Below are 12 point defects in crystals that contain nitrogen with their distance to the site's neighbours and change in volume per atom. We computed them with r2SCAN+D3(BJ), using VASP.

| crystal | crystal structure | defect | mean distance to neighbours (Å) | change in volume (%) |
|---|---|---|---|---|
| AlBPN | P-6m2 | 25% Si | 1.745 | -9.6 |
| AgNO2 | Imm2 | Cd-doped, cell of 32 atoms | 2.384 | -1.8 |
| CuSeCN | R3m | As-doped, cell of 32 atoms | 1.868 | -0.7 |
| Al2PN | R3m | C-doped, cell of 28 atoms | 1.998 | -0.2 |
| Ga2AsN | P-4m2 | C-doped, cell of 32 atoms | 2.023 | 0.1 |
| CuC2S2N2 | P-1 | 25% B | 1.279 | 0.1 |
| HfIN | R-3m | Zr-doped, cell of 24 atoms | 2.179 | 0.3 |
| GaIn5As3N3 | P31m | Sb-doped, cell of 36 atoms | 2.671 | 1.3 |
| H6C6Br3N | P2_1/m | I-doped, cell of 32 atoms | 2.100 | 2.2 |
| Si3N4 | P6_3/m | S-doped, cell of 42 atoms | 2.158 | 2.8 |
| InBSbN | P3m1 | 25% Si, −1.2% biaxial strain in the (0001) plane | 1.941 | 4.0 |
| BN | wurtzite | Se-doped, cell of 36 atoms | 1.872 | 6.1 |

In change in volume per atom, AlBPN with 25% Si sits at the bottom with -9.6 %. Se-doped BN sits at the top with 6.1 %. There is no clear trend between change in volume per atom and distance to the site's neighbours among these crystals.